**Calculated maximum shift of a host atom, outward shift of the neighbours and defect formation energy for point defects in crystals that contain gallium**

The following data cover 10 point defects in crystals that contain gallium. For each, the table gives the maximum shift of a host atom, outward shift of the neighbours and defect formation energy, calculated with PBE in VASP.

```
crystal      crystal structure                                                                defect  max. shift of a host atom (Å)  mean outward shift of neighbours (Å)  defect formation energy (eV)
AlGaInSb3                 P3m1                                          Al vacancy, cell of 23 atoms                           2.05                                -0.506                         1.864
GaInSb2                   P3m1                                          In vacancy, cell of 35 atoms                           0.48                                -0.442                         1.843
GaIn3Sb2As2                R3m           As-on-In antisite (next to 3 As and 1 Sb), cell of 32 atoms                           0.11                                -0.041                         1.414
Al3GaP4                  P-43m                                          Ga vacancy, cell of 31 atoms                           0.03                                -0.035                         4.636
GaCu3                 P6_3/mmc                                          Ga vacancy, cell of 23 atoms                           0.06                                -0.031                         1.645
TiGa2O5                   C2/c                             O vacancy (site 3 of 3), cell of 31 atoms                           0.29                                 0.002                         4.759
GaInAsP                    R3m                                   In-on-As antisite, cell of 28 atoms                           0.13                                 0.121                         2.376
ScGaN2                    R-3m  Ga vacancy, +1% biaxial strain in the (0001) plane, cell of 27 atoms                           0.16                                 0.156                         5.024
Ga3SbS4                 I4/mmm                      S-on-Ga antisite (site 1 of 2), cell of 32 atoms                           0.32                                 0.159                         1.224
Ga2SbP                   P-4m2                                    Sb-on-P antisite, cell of 32 atoms                           0.22                                 0.216                         0.312
```

The maximum shift of a host atom ranges from 0.03 Å for the Ga vacancy in Al3GaP4 to 2.05 Å for the Al vacancy in AlGaInSb3. Sorting the table by the maximum shift of a host atom leaves the defect formation energy without any clear pattern.